**Formation energy, band gap on the k-point mesh and net spin moment per atom of crystals of three elements**

This table gives 13 crystals of three elements with their formation energy, band gap on the k-point mesh and net spin moment per atom, calculated in VASP with PBE+U. Zero stands for any gap under 0.1 eV.

\begin{tabular}{lrrr}
\hline
crystal & formation energy (eV/atom) & gap on the k-point mesh (eV) & net moment per atom (μB) \\
\hline
Gd2Ni21C6 (Fm-3m) & 0.07 & 0.00 & 0.472 \\
MnAg2F5 (C2/c) & -2.04 & 1.44 & 0.000 \\
V7MnO12 (R-3) & -2.31 & 0.00 & 0.900 \\
GdCu5Ag (R-3m) & -0.15 & 0.00 & 1.058 \\
Gd2Pd2Ge (Fdd2) & -0.81 & 0.00 & 3.031 \\
CrGeO3 (P-1) & -2.02 & 1.54 & 0.000 \\
Li5MnO4 (Aea2) & -2.09 & 1.34 & 0.400 \\
Rb2Fe3O4 (C2/c) & -1.45 & 1.21 & 0.000 \\
Eu3Ga4Ni4 (I-43m) & -0.44 & 0.00 & 1.936 \\
K2MnO2 (Ibam) & -1.64 & 1.40 & 0.000 \\
VTlF4 (C2/c) & -2.87 & 2.26 & 0.333 \\
Gd2AlGe2 (C2/c) & -0.71 & 0.00 & 2.960 \\
GdIr2B2 (Fddd) & -0.72 & 0.00 & 1.458 \\
\hline
\end{tabular}

For the 5 crystals that contain gadolinium, mean net spin moment per atom is 1.796 μB. For all others it is 0.446 μB. Crystals with a larger net spin moment per atom mostly have a smaller band gap on the k-point mesh, with some exceptions. One exception: the net spin moment per atom of VTlF4 is larger than that of Rb2Fe3O4, 0.333 μB against 0.000 μB, yet its band gap on the k-point mesh, 2.26 eV, is larger than 1.21 eV.